**Table of volume per atom and density for elemental crystals**

The volume per atom and density shown here for 10 elemental crystals come from BLYP calculations run in VASP.

| crystal | structure | volume per atom (Å³) | density (g/cm³) |
|---|---|---|---|
| Na | P6_3/mmc | 37.28 | 1.0 |
| P | diamond | 23.33 | 2.2 |
| Pb | P6_3/mmc | 34.82 | 9.9 |
| Pd | bcc | 16.50 | 10.7 |
| Ta | hcp | 19.44 | 15.5 |
| Os | bcc | 15.43 | 20.5 |
| Lu | Pm-3m | 34.37 | 8.5 |
| Rh | hcp | 14.94 | 11.4 |
| Rh | fcc | 14.87 | 11.5 |
| Cs | bcc | 124.79 | 1.8 |

Density ranges from 1.0 g/cm³ for Na to 20.5 g/cm³ for Os. Density and volume per atom tend to move in opposite directions here: a larger volume per atom mostly comes with a lower density.

Against the tendency, Pb has a larger volume per atom than P (34.82 Å³ against 23.33 Å³) and still a density that is higher, 9.9 g/cm³ against 2.2 g/cm³. The higher density of Pb compared with P, despite its larger volume per atom, follows from its heavier atoms: the mean atomic mass is 207 u for Pb and 31 u for P. Density being mean atomic mass over volume per atom, the heavier atoms outweigh the extra room. The comparison of Ta with Rh (hcp) gives one more exception. Here Ta shows the larger volume per atom, 19.44 Å³ against 14.94 Å³, whereas its density of 15.5 g/cm³ is higher than the value of 11.4 g/cm³ for Rh (hcp). Heavier atoms explain why Ta is denser than Rh (hcp) even with a larger volume per atom. Its mean atomic mass is 181 u, compared with 103 u for Rh (hcp), and density is mean atomic mass divided by volume per atom.

Typically, BLYP slightly overestimates volumes and therefore slightly underestimates densities.